# Estimated Vickers hardness, elastic constant C13 and bulk modulus in a set of crystals of two elements

The following table covers 10 crystals of two elements. Their estimated Vickers hardness, elastic constant C13 and bulk modulus are not measured values but results of PET-OMat-S calculations that I carried out with UPET.

| crystal | structure | estimated Vickers hardness (GPa) | C13 (GPa) | bulk modulus (GPa) |
|---|---|---|---|---|
| SiSn | P-6m2 | 5.23 | 20.0 | 52.56 |
| SnC | P6_3mc | 13.64 | 44.3 | 119.56 |
| Si2Ge | I4_1/amd | 8.41 | 48.1 | 76.09 |
| SiGe | P-6m2 | 7.80 | 27.0 | 72.83 |
| Ge4C | I-4m2 | 8.21 | 56.2 | 83.94 |
| Si9Ge | R3m | 8.90 | 36.5 | 84.10 |
| Si7Sn3 | R3m | 6.16 | 29.6 | 63.21 |
| Si7C | P-4m2 | 9.84 | 67.1 | 101.01 |
| Ge3C | P-4m2 | 7.40 | 67.2 | 91.62 |
| Si5Ge | P3m1 | 8.80 | 35.2 | 82.42 |

SnC has the highest estimated Vickers hardness in the table, at 13.64 GPa, while SiSn has the lowest, at 5.23 GPa. The table shows a general trend of higher estimated Vickers hardnesses in crystals with higher bulk moduli. Ge3C does not fit this tendency: its bulk modulus is higher than that of Si2Ge (91.62 GPa against 76.09 GPa), yet its estimated Vickers hardness is lower (7.40 GPa against 8.41 GPa).